### Density of states near the Fermi level and defect formation energy of niobium vacancies in crystals that contain nitrogen

Here we compare 11 niobium vacancies in crystals that contain nitrogen by their density of states near the Fermi level and defect formation energy. All values come from calculations with PBE in VASP 6.6.1.

| crystal | crystal structure | defect | DOS within 0.4 eV of the Fermi level (states/eV per atom) | defect formation energy (eV) |
|---|---|---|---|---|
| ZrNbCN | P4/mmm | Nb vacancy, cell of 31 atoms | 0.350 | 2.745 |
| HfTi2NbN4 | P3m1 | Nb vacancy, cell of 31 atoms | 0.373 | 3.181 |
| Ti2NbCN2 | P3m1 | Nb vacancy, cell of 23 atoms | 0.345 | 3.197 |
| NbV2N3 | P-6m2 | Nb vacancy, cell of 23 atoms | 0.353 | 3.329 |
| Nb4CN3 | Cm | Nb vacancy (next to 1 C and 5 N), cell of 23 atoms | 0.362 | 3.361 |
| NbN | WC type | Nb vacancy, cell of 35 atoms | 0.215 | 3.374 |
| TaNbN2 | P-6m2 | Nb vacancy, cell of 35 atoms | 0.221 | 3.460 |
| Nb2WCN2 | P3m1 | Nb vacancy (next to 6 N), cell of 23 atoms | 0.320 | 3.592 |
| TaNb2N3 | P-6m2 | Nb vacancy, cell of 23 atoms | 0.306 | 3.714 |
| Ta3Nb2VN6 | P3 | Nb vacancy (6-fold site), cell of 35 atoms | 0.255 | 4.363 |
| Ta4Nb2CN5 | Pm | Nb vacancy (6-fold site), cell of 23 atoms | 0.280 | 5.927 |

The lowest density of states near the Fermi level belongs to the Nb vacancy in NbN (0.215 states/eV per atom), the highest density of states near the Fermi level to the Nb vacancy in HfTi2NbN4 (0.373 states/eV per atom). The defect formation energy and the density of states near the Fermi level tend to move in opposite directions: a higher defect formation energy usually comes with a lower density of states near the Fermi level. The Nb vacancy in TaNb2N3 runs against this tendency: its defect formation energy is higher than that of the Nb vacancy in NbN (3.714 eV against 3.374 eV), yet its density of states near the Fermi level is higher (0.306 states/eV per atom against 0.215 states/eV per atom).

The defects are neutral, and their energies refer to atoms exchanged with the pure elements.